### Calculated values of density and lattice parameter a for crystals of the Cu3Au type that contain iodine

Calculations with PBE in VASP 6.6.1 supply the density and lattice parameter a of 11 crystals of the Cu3Au type that contain iodine, and the table collects the results. The mean atomic mass requires no calculation of the crystal at all, since it follows from the formula.

```
crystal  density (g/cm³)  mean atomic mass (u)  a (Å)
Ta3I                14.3                 167.4   4.27
PbI3                 6.7                 147.0   5.26
TaI3                 8.1                 140.4   4.87
SrI3                 5.0                 117.1   5.36
CuI3                 5.7                 111.1   5.07
Rh3I                11.1                 108.9   4.02
Ga3I                 5.2                  84.0   4.73
Cu3I                 7.8                  79.4   4.07
Ni3I                 9.1                  75.7   3.81
Fe3I                 8.1                  73.6   3.93
V3I                  7.6                  69.9   3.94
```

On the whole, the lattice parameter a and the mean atomic mass rise together: where the lattice parameter a is larger, the mean atomic mass is mostly higher too, with some exceptions. A counterexample is provided by SrI3, whose lattice parameter a of 5.36 Å is larger than the 4.27 Å of Ta3I, while its mean atomic mass (117.1 u) is nevertheless lower than the 167.4 u of Ta3I.